The table lists Drude plasma energy and product of resistivity and mean free path for 9 crystals of two elements, calculated with PBEsol in SIESTA 5.4.2. Prior to these calculations, all structures were relaxed with PBE.

```
crystal            Drude plasma energy (eV)  resistivity × mean free path (×10⁻¹⁶ Ω m²)
LiZn (Cmmm)                             7.3                                       9.389
NiRh (P4/mmm)                           6.9                                       4.294
AgPt (P4/mmm)                           6.6                                       8.705
InTe (rock salt)                        6.6                                      12.124
LaC2 (I4/mmm)                           5.7                                      12.408
PdTe2 (CdI2 type)                       5.5                                      13.427
LaTe (rock salt)                        5.1                                      13.633
YSb (rock salt)                         2.6                                      54.761
YP (rock salt)                          2.4                                      57.733
```

- In general, where the product of resistivity and mean free path is larger, the Drude plasma energy is lower.
- LiZn and NiRh deviate from this tendency. LiZn has the larger product of resistivity and mean free path of the two (9.389 ×10⁻¹⁶ Ω m² against 4.294 ×10⁻¹⁶ Ω m²), yet its Drude plasma energy is higher than that of NiRh (7.3 eV against 6.9 eV).
- The largest product of resistivity and mean free path in the table belongs to YP (57.733 ×10⁻¹⁶ Ω m²), the smallest to NiRh (4.294 ×10⁻¹⁶ Ω m²).